Maximum shift of a host atom, outward shift of the neighbours and defect formation energy of point defects in crystals that contain zinc

This table collects calculated values for 11 point defects in crystals that contain zinc. The properties shown are maximum shift of a host atom, outward shift of the neighbours and defect formation energy, and every value comes from PET-OMAD-S+D3(BJ) calculations in UPET 0.3.1.

```
crystal     crystal structure                                                                                          defect  max. shift of a host atom (Å)  mean outward shift of neighbours (Å)  defect formation energy (eV)
ZnCdSeS                  P3m1                      S-on-Se antisite, +1% biaxial strain in the (0001) plane, cell of 36 atoms                           0.09                                 -0.09                          -0.3
Zn4TeSe2S                  Pm                                               Te-on-Se antisite (site 1 of 2), cell of 32 atoms                           0.15                                  0.13                           0.6
Zn2SeS                   P3m1                                             Zn vacancy (next to 1 S and 3 Se), cell of 35 atoms                           0.24                                 -0.21                           3.2
MgZnHgTe3                P3m1                                                             Hg-on-Zn antisite, cell of 24 atoms                           0.30                                  0.13                           0.4
Zn2CdSe3               P6_3mc                                                      Zn vacancy (site 1 of 2), cell of 47 atoms                           0.35                                 -0.18                           2.8
HgZnTe2                   R3m                                                             Te-on-Zn antisite, cell of 28 atoms                           0.43                                  0.22                           2.2
Zn3CdSe2S2                 Cm  S vacancy (next to 3 Cd and 1 Zn), +2.4% biaxial strain in the (11-20) plane, cell of 31 atoms                           0.52                                 -0.24                           2.9
Zn3SeS2                    Cm            S vacancy (site 1 of 2), +1.2% biaxial strain in the (11-20) plane, cell of 23 atoms                           0.66                                 -0.18                           4.1
Zn3Te2S                  P3m1                                                      Te vacancy (site 3 of 4), cell of 35 atoms                           0.76                                 -0.51                           2.7
ZnCd3HgSe5                 Cm                                                      Se vacancy (site 6 of 6), cell of 39 atoms                           0.90                                 -0.49                           1.5
Zn5Te2S3                   C2                                                                    Te vacancy, cell of 39 atoms                           0.94                                 -0.31                           3.0
```

Among these crystals, the outward shift of the neighbours is largest for the Te-on-Zn antisite in HgZnTe2, where it reaches 0.22 Å. It is smallest for the Te vacancy in Zn3Te2S, at -0.51 Å. In this table, a larger maximum shift of a host atom mostly comes with a smaller outward shift of the neighbours. We should read this as a tendency, since not every pair of crystals follows it. The Te-on-Zn antisite in HgZnTe2 does not follow this pattern. Its maximum shift of a host atom of 0.43 Å is larger than the 0.09 Å of the S-on-Se antisite in ZnCdSeS, yet its outward shift of the neighbours, 0.22 Å, is larger than that of the S-on-Se antisite in ZnCdSeS (-0.09 Å).

For these defects, which are all neutral, the energies are based on exchanging atoms with the pure elements.